**Computed work function and density of states near the Fermi level of selected films that contain arsenic**

For 8 films that contain arsenic, the work function and density of states near the Fermi level were calculated with HSE06 using the unnamed plane-wave code, and the results are given below. The crystal structures had been relaxed with r2SCAN before these calculations.

```
crystal           crystal structure    film  work function (eV)  DOS within 0.2 eV of the Fermi level (states/eV per atom)
Sc6As2S(010)                   C2/m   7.4 Å                3.17                                                      0.729
BaPdAs(11-20)                 P-6m2   8.6 Å                3.23                                                      0.354
Sc5As4Se(110)                  I4/m  12.1 Å                3.66                                                      0.182
ScPd7As2(100)                I4/mmm   4.0 Å                4.38                                                      0.320
ZrPd7As2(100)                I4/mmm   8.1 Å                4.47                                                      0.340
Hf4BiAsP2(11-20)              P-6m2   3.7 Å                4.51                                                      0.376
InAs(110)                 rock salt   4.0 Å                4.61                                                      0.216
MoAs2(010)                     C2/m   8.2 Å                4.65                                                      0.412
```

No clear connection between the density of states near the Fermi level and the work function can be seen in this table. The work function ranges from 3.17 eV for Sc6As2S(010) to 4.65 eV for MoAs2(010). The 3 crystals that contain scandium have a mean work function of 3.74 eV, while the others have one of 4.29 eV.